Calculated density, lattice parameter b and lattice parameter c of crystals of space group Ccce

The table below gathers 14 crystals of space group Ccce and gives their density, lattice parameter b and lattice parameter c, all calculated with PET-OMat-S in UPET 0.3.1.

\begin{tabular}{lrrr}
\hline
crystal & density (g/cm³) & b (Å) & c (Å) \\
\hline
Al4Co & 3.37 & 10.8589 & 5.5373 \\
Al4Pd & 4.03 & 11.6743 & 5.5585 \\
Al4Cu & 3.36 & 10.9280 & 5.6110 \\
Al4Au & 5.52 & 11.8133 & 5.6175 \\
AuSi4 & 6.25 & 10.4689 & 5.6195 \\
Al4Pt & 5.64 & 11.4886 & 5.6508 \\
Ga4Au & 8.20 & 11.6071 & 5.7773 \\
Mg4Pd & 3.02 & 11.4985 & 6.1938 \\
NiSn4 & 7.58 & 11.7167 & 6.3224 \\
CuSn4 & 7.15 & 12.4521 & 6.3506 \\
PtSb4 & 8.84 & 12.2831 & 6.4773 \\
PtSn4 & 8.96 & 11.6775 & 6.5413 \\
AuSn4 & 8.44 & 12.1751 & 6.6216 \\
PtPb4 & 11.73 & 12.5220 & 6.8199 \\
\hline
\end{tabular}

At one end of the range stands PtPb4, whose lattice parameter c of 6.8199 Å is the largest here. At the other end is Al4Co, with 5.5373 Å. There is a general trend linking the two properties. Crystals whose lattice parameter c is larger mostly have a density that is higher too.

Mg4Pd and Al4Au go against the tendency: Mg4Pd has the larger lattice parameter c of the two (6.1938 Å against 5.6175 Å), while its density is lower (3.02 g/cm³ against 5.52 g/cm³). A second exception involves CuSn4 and Ga4Au: CuSn4 has the larger lattice parameter c, 6.3506 Å against 5.7773 Å, yet its density is lower, at 7.15 g/cm³ compared with 8.20 g/cm³ for Ga4Au. A mean lattice parameter c of 5.5950 Å for the 5 crystals that contain aluminium stands against 6.3026 Å for all the others.